### Calculated work function and density of states near the Fermi level of films that contain copper

Calculated values of work function and density of states near the Fermi level are given for 21 films that contain copper. All calculations were carried out in VASP 6.6.1 at the PBEsol level. The crystal structures used here had previously been relaxed with PBE.

```
crystal,crystal structure,film,work function (eV),DOS within 0.2 eV of the Fermi level (states/eV per atom)
TiCu(001),P4/nmm,11.8 Å,4.2,1.148
TiZn2Cu(110),–,"8 Å, Ti at the surface",4.6,1.076
Al3CoCuRu(010),Amm2,4.1 Å,4.8,0.832
SrCu2O3(100),Pmmn,8.0 Å,4.3,0.737
BaGaCu2(11-20),R-3m,8.7 Å,3.1,0.710
TiNiCu(110),I4mm,8.9 Å,4.6,0.643
ScCu3(100),I4/mmm,7.9 Å,3.9,0.616
CuAuSn2(11-20),P-3m1,4.3 Å,4.5,0.600
CuSe2(010),Pnnm,12.5 Å,5.2,0.524
NiCu2Sn(001),Cmcm,8.6 Å,4.7,0.503
CdCu2Sn(11-20),P-6m2,8.4 Å,4.4,0.490
CuS2(100),Pnnm,11.8 Å,5.2,0.454
NiCu5(010),C2/m,7.2 Å,4.7,0.434
Al6CuPt2(10-10),P-3m1,10.8 Å,4.4,0.412
Cu3Sn(0001),P6_3/mmc,6.5 Å,4.6,0.412
CuPd3Sn4(10-10),P-3m1,10.7 Å,4.3,0.410
ZnCu(110),–,"8 Å, Cu at the surface",4.7,0.366
CuAuSnBi(11-20),P3m1,4.4 Å,4.4,0.358
Al2Cu(10-10),CdI2 type,12.5 Å,4.1,0.357
CuS(0001),P6_3/mmc,22.0 Å,3.8,0.259
Cu2GeSe3(010),Imm2,5.9 Å,5.0,0.258
```

Within this set, the density of states near the Fermi level cannot be inferred from the work function in any clear way.